In the table, calculated values of the maximum atomic spin moments are given for 13 crystals of four elements. The calculations were performed with VASP at the r2SCAN level. All structures had been relaxed previously, using PBEsol. The column for the mean atomic mass is given by the formula and does not depend on the calculations.

| crystal | structure | mean atomic mass (u) | max. spin moment of an atom (μB) |
|---|---|---|---|
| SrEuSiGe3 | Imm2 | 80.93 | 6.46 |
| Mn6TeSe4S | P3m1 | 67.10 | 4.47 |
| MnAlIn2O6 | P-3m1 | 40.76 | 3.71 |
| MnFeNi9Pt | P4mm | 69.51 | 3.61 |
| MnFeNi9Pd | Amm2 | 62.12 | 3.59 |
| VMnAs2Br2 | Pm | 69.26 | 3.50 |
| LaTi2FeO6 | I-42m | 38.65 | 3.49 |
| GaFe2AgTe4 | Fmm2 | 99.96 | 3.33 |
| Cr2CuAgO4 | C2/m | 42.43 | 2.87 |
| Nb2CrCN2 | Imm2 | 46.31 | 2.50 |
| FeMoBiP | P3m1 | 97.94 | 1.88 |
| Hf2TiMoO8 | P-42m | 52.40 | 1.65 |
| LaCeCo2Si2 | P4mm | 75.51 | 0.68 |

From the values obtained, no clear connection between the maximum atomic spin moment and the mean atomic mass is found. A pair with closely matching maximum atomic spin moments is formed by VMnAs2Br2 (3.50 μB) and LaTi2FeO6 (3.49 μB). Their mean atomic masses are nevertheless clearly apart, at 69.26 u and 38.65 u. The maximum atomic spin moment ranges from 0.68 μB for LaCeCo2Si2 to 6.46 μB for SrEuSiGe3.